Below are the minimum optical phonon frequency, density and maximum zone-centre phonon frequency without LO shift of 10 crystals that contain bismuth, all calculated in UPET at the PET-OMat-S+D3(BJ) level.

| crystal | structure | min. optical phonon at Γ (cm⁻¹) | density (g/cm³) | max. phonon at Γ, no LO shift (cm⁻¹) |
|---|---|---|---|---|
| InBi2SbTe6 | Cm | 33.9 | 7.3 | 149 |
| In4Bi2Te8Se | Cm | 18.6 | 7.1 | 157 |
| Bi3Sb3Te5Se4 | Cm | 40.5 | 7.0 | 171 |
| BiSbTeSe2 | P2/m | 36.7 | 7.0 | 175 |
| BiSb3Te3Se3 | Pm | 43.7 | 6.7 | 179 |
| BiSbSe2I2 | P2_1/m | 24.3 | 6.6 | 203 |
| Ca2BiI | P3m1 | 45.2 | 4.4 | 209 |
| Bi2As2Te3Se3 | Cm | 24.7 | 7.0 | 229 |
| BiSbS3 | R3m | 47.0 | 5.7 | 277 |
| AlGaBi2 | P-4m2 | 31.2 | 6.6 | 296 |

Where the maximum zone-centre phonon frequency without LO shift is higher, the density tends to be lower. AlGaBi2 goes against this: its maximum zone-centre phonon frequency without LO shift is higher than that of Ca2BiI (296 cm⁻¹ against 209 cm⁻¹), yet its density is higher (6.6 g/cm³ against 4.4 g/cm³). A further exception concerns Bi2As2Te3Se3 and BiSb3Te3Se3. Although the maximum zone-centre phonon frequency without LO shift of Bi2As2Te3Se3 is higher (229 cm⁻¹ against 179 cm⁻¹), its density is higher (7.0 g/cm³ against 6.7 g/cm³). The 6 crystals that contain tellurium have a mean density of 7.0 g/cm³, the others one of 5.8 g/cm³. The highest density belongs to InBi2SbTe6 (7.3 g/cm³), the lowest to Ca2BiI (4.4 g/cm³).

Whether every crystal here can be made is not shown by such calculations, and some exist only on paper.